# Computed mean nearest-neighbour distance, band gap and formation energy across crystals that contain sulfur

We calculated the mean nearest-neighbour distance, band gap and formation energy for 15 crystals that contain sulfur using r2SCAN in VASP, and the results are gathered in the table.

| crystal | structure | mean nearest-neighbour distance (Å) | band gap (eV) | formation energy (eV/atom) |
|---|---|---|---|---|
| Ba2SO | Cc | 2.6572 | 3.143 | -2.4856 |
| Hf2SN2 | Immm | 2.2224 | 2.507 | -2.0386 |
| Mg2ZnCdS2O2 | Pm | 2.0995 | 1.873 | -1.6533 |
| ScCuS2 | P3m1 | 2.3439 | 1.103 | -1.5075 |
| Zr3HfSe7S | C2 | 2.6067 | 0.513 | -1.4657 |
| Cs8TeSeS2 | C2/m | 3.5782 | 2.182 | -1.2360 |
| Ag2SO4 | Fddd | 1.7330 | 1.651 | -1.0217 |
| TaInS2 | P6_3/mmc | 2.5665 | 0.000 | -1.0054 |
| ZnS | P3m1 | 2.3322 | 2.728 | -0.9831 |
| AlAgS2 | P-4m2 | 2.3411 | 2.089 | -0.8851 |
| In4Cu4SeS7 | Imm2 | 2.3607 | 0.288 | -0.6328 |
| LiCu2SbS4 | I-42m | 2.3256 | 0.427 | -0.5524 |
| AuIrS2 | R-3m | 2.3189 | 1.264 | -0.4422 |
| ZnHg3Se2S2 | P3m1 | 2.5260 | 0.000 | -0.3432 |
| Ag4TeSe2S3 | C2/m | 2.6605 | 0.000 | -0.0516 |

At 3.5782 Å, Cs8TeSeS2 tops the table in mean nearest-neighbour distance, while Ag2SO4 sits at the bottom with 1.7330 Å. Within this table, the mean nearest-neighbour distance and the band gap look unrelated. With a mean nearest-neighbour distance of 2.6572 Å, Ba2SO is close to Ag4TeSe2S3 at 2.6605 Å. Their band gaps are not close, though, at 3.143 eV and 0.000 eV.